# Computed formation energy and Young's modulus for crystals of three elements

Calculated values of formation energy and Young's modulus for 11 crystals of three elements are collected in the table. The calculations used PET-OMAD-S in UPET.

\begin{tabular}{lrrr}
\hline
crystal & structure & formation energy (eV/atom) & Young's modulus (GPa) \\
\hline
Ga3Bi2Sb & P3m1 & 0.00 & 50 \\
Cu2AgPd & P4/mmm & -0.03 & 132 \\
CdSiAs2 & Aem2 & -0.06 & 72 \\
CdHg3S4 & Cm & -0.30 & 39 \\
Zn3Pt4Ge3 & P2/m & -0.41 & 112 \\
ZnHgS2 & R3m & -0.47 & 61 \\
Zr4AuP & P4/mcc & -0.76 & 88 \\
Mg4PI5 & P-62m & -0.93 & 19 \\
Sr3PbTe4 & Pm-3m & -1.40 & 50 \\
ScAlN2 & P3m1 & -1.55 & 173 \\
Rb2IBr & P4/mmm & -1.71 & 15 \\
\hline
\end{tabular}

With 173 GPa, ScAlN2 has the highest Young's modulus in the table, while Rb2IBr has the lowest, 15 GPa. The Young's modulus does not follow the formation energy in any clear way across these crystals.